### Crystals that contain lead: formation energy and maximum atomic spin moment

We report calculated formation energy and maximum atomic spin moment for 9 crystals that contain lead. Calculations used PBE in VASP 6.6.1.

```
crystal        structure  formation energy (eV/atom)  max. spin moment of an atom (μB)
KNi4Pb2           I4/mcm                       0.137                              0.00
Ru2PbAs2H2O10       C2/m                      −1.039                              0.79
CaRu2PbO6          I-42m                      −1.375                              1.19
Sc4MnPb            F-43m                      −0.131                              2.33
V6Al16Pb7          Fm-3m                       0.391                              2.35
FeRh3Pb5            Fmmm                       0.071                              2.43
BaNbCrPbO6         F-43m                      −2.312                              2.68
Cr2AuPb2        I4_1/amd                       0.436                              3.68
BaMnPbBi            Imm2                      −0.230                              3.82
```

Maximum atomic spin moment varies independently of formation energy across the listed crystals, as far as the table shows. Among the listed crystals, formation energy is highest for Cr2AuPb2 (0.436 eV/atom) and lowest for BaNbCrPbO6 (−2.312 eV/atom).